The table below lists the distance to the site's neighbours and maximum gap near the Fermi level of 9 point defects in crystals that contain selenium. All values were calculated with r2SCAN in the unnamed code.

| crystal | crystal structure | defect | mean distance to neighbours (Å) | max. gap near the Fermi level (eV) |
|---|---|---|---|---|
| Ga3CuP2Se2 | P-4m2 | 25% Si | 2.364 | 1.019 |
| ZnCdSeS | P3m1 | Al-doped, cell of 36 atoms | 2.364 | 1.110 |
| HfTiSe2S2 | – | P-doped, sheet, cell of 36 atoms | 2.490 | 0.327 |
| RuPSe | P2_1/c | 8.33% Te | 2.540 | 0.218 |
| ZnCd5Hg2Se8 | Cm | As-doped, cell of 32 atoms | 2.583 | 0.484 |
| Cd2SeS | P-4m2 | As-doped, cell of 32 atoms | 2.590 | 0.920 |
| ScSbTe2Se | – | Pb-doped, sheet, cell of 35 atoms | 3.019 | 1.114 |
| Bi3SbTe3Se3 | – | Br-doped, sheet, cell of 20 atoms | 3.085 | 0.887 |
| Pb2TeSe | P-1 | Sb-doped, cell of 32 atoms | 3.159 | 0.771 |

As-doped ZnCd5Hg2Se8 and As-doped Cd2SeS have nearly the same distance to the site's neighbours (2.583 Å and 2.590 Å), but clearly different maximum gaps near the Fermi level: 0.484 eV and 0.920 eV. The maximum gap near the Fermi level does not follow the distance to the site's neighbours in any clear way across the crystals listed. Averaged over the 3 crystals that contain tellurium, the distance to the site's neighbours is 3.088 Å, compared with 2.489 Å for the rest.